I computed the outward shift of the neighbours and maximum shift of a host atom for 13 nitrogen vacancies in crystals that contain nitrogen with PBEsol, using the unnamed code, and collect the results in the following table.

```
crystal     crystal structure                                                                 defect  mean outward shift of neighbours (Å)  max. shift of a host atom (Å)
Al3GaIn2N6                 Cm                    N vacancy (next to 3 Al and 1 In), cell of 35 atoms                                   0.0                          0.293
Hf3Nb5N8                 Pmm2                              N vacancy (site 3 of 4), cell of 31 atoms                                   0.0                          0.030
WN                   P6_3/mmc                                            N vacancy, cell of 31 atoms                                   0.0                          0.042
TiN                    I4/mmm  N vacancy, +0.75% biaxial strain in the (001) plane, cell of 53 atoms                                   0.1                          0.097
BaCuN                    C2/c                              N vacancy (site 2 of 2), cell of 35 atoms                                  -0.1                          0.115
Ga3In2N5                  R3m                              N vacancy (site 5 of 5), cell of 29 atoms                                   0.0                          0.129
Al5In3N8                   Pm                              N vacancy (site 6 of 8), cell of 31 atoms                                   0.0                          0.402
ZrHfCN                    R3m                                            N vacancy, cell of 27 atoms                                   0.1                          0.068
TiNbCN                  P-6m2                    N vacancy (next to 1 Nb and 4 Ti), cell of 35 atoms                                   0.1                          0.096
Sc3InN4                I4/mmm                    N vacancy (next to 1 In and 5 Sc), cell of 39 atoms                                   0.1                          0.331
YScInN3                  P3m1                              N vacancy (site 4 of 6), cell of 35 atoms                                   0.1                          0.134
GaInN2                   P3m1                    N vacancy (next to 3 Ga and 1 In), cell of 35 atoms                                   0.0                          0.344
ZrTi4N5                  R-3m                              N vacancy (site 2 of 3), cell of 39 atoms                                   0.1                          0.072
```

The maximum shift of a host atom and the outward shift of the neighbours do not appear to be related in any clear way here.